**Debye temperature and formation energy of crystals that contain chromium**

Here you will find calculated values of the Debye temperature and formation energy for 7 crystals that contain chromium. The calculations were done with MACE-MPA-0 in MACE 0.3.16.

```
crystal	elastic Debye temperature (K)	formation energy (eV/atom)
CrMo3C2N2 (P-3m1)	685.0	-0.148
CrRuAs2 (Pmc2_1)	350.7	-0.214
ThCr2Ge2 (I4/mmm)	227.1	-0.289
TaCrWC (P3m1)	322.8	0.026
CrCo2NiB4 (Pm)	688.9	-0.310
MnCr2B2 (P4/mbm)	837.1	-0.466
ZrCrCN (P4/mmm)	712.7	-0.703
```

Crystals with a higher formation energy mostly have a lower Debye temperature, though not in every case. Not every pair follows the trend. CrMo3C2N2, whose formation energy is higher than that of ThCr2Ge2 (-0.148 eV/atom versus -0.289 eV/atom), has a Debye temperature of 685.0 K, which is higher than the 227.1 K found for ThCr2Ge2. TaCrWC has the highest formation energy in this set, 0.026 eV/atom, while ZrCrCN has the lowest, -0.703 eV/atom.